# Table of Poisson's ratio, Debye temperature and mean nearest-neighbour distance, crystals of space group P2_1

Calculation setup: MACE-MPA-0, code MACE. The table gives Poisson's ratio, Debye temperature and mean nearest-neighbour distance for 11 crystals of space group P2_1.

| crystal | Poisson's ratio | elastic Debye temperature (K) | mean nearest-neighbour distance (Å) |
|---|---|---|---|
| FePdAs2Se2 | 0.26 | 358.87 | 2.398 |
| SiGe4Sn | 0.27 | 303.01 | 2.466 |
| Al2CoNi | 0.28 | 541.06 | 2.404 |
| YNbO4 | 0.29 | 487.96 | 2.037 |
| Ge4SnPb | 0.29 | 217.26 | 2.556 |
| Ni4Si3Ge | 0.31 | 468.96 | 2.299 |
| ZrNbO4 | 0.31 | 508.28 | 2.089 |
| NiRuSi2 | 0.31 | 492.75 | 2.358 |
| Pd2TeSe3 | 0.34 | 207.16 | 2.571 |
| TiNbO4 | 0.34 | 542.78 | 2.036 |
| Al2CuPt | 0.35 | 332.20 | 2.546 |

There is an inverse tendency between mean nearest-neighbour distance and Debye temperature. Where the mean nearest-neighbour distance is larger, the Debye temperature is mostly lower. Al2CoNi goes against this: its mean nearest-neighbour distance is larger than that of YNbO4 (2.404 Å against 2.037 Å), yet its Debye temperature is higher (541.06 K against 487.96 K).